Formation energy, volume per atom and Debye temperature across crystals that contain platinum

Calculated values of the formation energy, volume per atom and Debye temperature are reported here for 10 crystals that contain platinum. All calculations used SevenNet-l3i5 as implemented in SevenNet 0.13.0.

| crystal | structure | formation energy (eV/atom) | volume per atom (Å³) | elastic Debye temperature (K) |
|---|---|---|---|---|
| Co2CuPt | P2/m | -0.0110 | 12.504 | 329.2 |
| Al7Co4NiPt2 | Pm | -0.7451 | 12.576 | 347.6 |
| Cu2PtIr | R3m | 0.0225 | 13.847 | 299.6 |
| MnCoPd3Pt3 | P-4m2 | -0.1766 | 14.947 | 312.1 |
| CoNiPt2Ge4 | Pm | -0.3870 | 15.077 | 242.6 |
| PtIrW2 | Pmm2 | -0.2989 | 15.384 | 224.5 |
| InPt3 | Cu3Au type | -0.3847 | 16.657 | 223.3 |
| Pt4SeS3 | Pm-3m | 0.1176 | 17.110 | 188.1 |
| Pt4Se3S | Pm-3m | 0.0590 | 18.125 | 212.6 |
| LaNiPt4 | Cmmm | -0.7138 | 18.188 | 245.0 |

Among the crystals listed, Al7Co4NiPt2 has the highest Debye temperature (347.6 K) and Pt4SeS3 the lowest (188.1 K). In general, the volume per atom is smaller where the Debye temperature is higher, although the trend is not strict.

The tendency does not hold for LaNiPt4 compared with InPt3. Although the Debye temperature of LaNiPt4 is higher, 245.0 K as opposed to 223.3 K, its volume per atom of 18.188 Å³ is larger than the 16.657 Å³ of InPt3. Of the crystals listed, 4 contain cobalt. Their mean Debye temperature is 307.9 K, while that of the others is 232.2 K.

Calculations of this kind do not establish whether all of these crystals can be made, and some of them exist only on paper.